# Crystals of space group P3m1: Fermi velocity and lattice parameter a

For 10 crystals of space group P3m1, the Fermi velocity and lattice parameter a were calculated with rVV10 using the unnamed code, and the results are given below.

```
crystal  mean Fermi velocity (×10⁵ m/s)  a (Å)
AlBSeC                             9.11   2.88
AlBTeC                             9.10   2.90
SnBiBr                             7.95   3.76
CdSiP2                             3.37   3.94
HfTeS                              3.25   3.82
TiSeS                              2.90   3.50
Mn2PCl                             2.06   3.90
SrSiP2                             1.95   4.03
Mn2PBr                             1.89   3.93
Mn2PI                              1.70   4.01
```

As a tendency, the Fermi velocity decreases as the lattice parameter a increases, so crystals with a larger lattice parameter a mostly show a lower Fermi velocity. CdSiP2 goes against this tendency: its lattice parameter a is larger than that of TiSeS (3.94 Å against 3.50 Å), yet its Fermi velocity is higher (3.37 ×10⁵ m/s against 2.90 ×10⁵ m/s). Among these crystals, the Fermi velocity is highest for AlBSeC (9.11 ×10⁵ m/s) and lowest for Mn2PI (1.70 ×10⁵ m/s). For the 5 crystals that contain phosphorus, the mean Fermi velocity comes to 2.19 ×10⁵ m/s. The remaining crystals have a mean of 6.46 ×10⁵ m/s. Each step down the group in the series Mn2PCl 2.06 ×10⁵ m/s, Mn2PBr 1.89 ×10⁵ m/s, Mn2PI 1.70 ×10⁵ m/s leads to a lower Fermi velocity.